### Calculated lattice parameter a and density of crystals with the cubic Laves structure

This table gives calculated values of the lattice parameter a and density for 12 crystals with the cubic Laves structure. The calculations used PBE as implemented in VASP.

```
crystal	a (Å)	density (g/cm³)
NiRu2	7.032	10.0
CuRu2	7.096	9.9
Cr2Tl	7.187	11.0
GaIr2	7.371	15.1
Si2Se	7.493	4.3
Au2Ge	7.844	12.8
Zr2Mo	7.901	7.5
LiHg2	8.411	9.0
Y2Si	8.571	4.3
Ga2I	8.701	5.4
LiSn2	8.786	4.8
K2F	10.072	1.3
```

As a rule, a larger lattice parameter a goes with a lower density, though the pattern is not strict. One counterexample is GaIr2, whose lattice parameter a of 7.371 Å is larger than that of NiRu2 (7.032 Å), although its density, 15.1 g/cm³, is higher than the 10.0 g/cm³ of NiRu2. Au2Ge is another exception: it has the larger lattice parameter a (7.844 Å against 7.096 Å for CuRu2), yet its density is higher, at 12.8 g/cm³ compared with 9.9 g/cm³.